Crystals that contain aluminium: band gap and density

Below are the band gap and density of 7 crystals that contain aluminium, as calculated using r2SCAN in VASP.

```
crystal         structure  band gap (eV)  density (g/cm³)
AlNi2              I4/mmm           0.00              7.1
AlIn3Cu2Au2Te8         C2           0.31              6.4
Al3Rh               P-6m2           0.00              5.1
AlIn2As3             P3m1           0.69              5.0
Al2Ga4SbAs3P2          Cm           0.83              4.5
Al3Ru            P4_2/mnm           0.26              4.4
ScAlN2              P-6m2           2.23              3.5
```

At the top of the range for density is AlNi2, with 7.1 g/cm³. At the bottom is ScAlN2, with 3.5 g/cm³. There is a general tendency for the density to be lower where the band gap is larger. This does not hold for every pair. AlIn2As3 has the larger band gap (0.69 eV against 0.26 eV for Al3Ru), yet its density is higher: 5.0 g/cm³ against 4.4 g/cm³.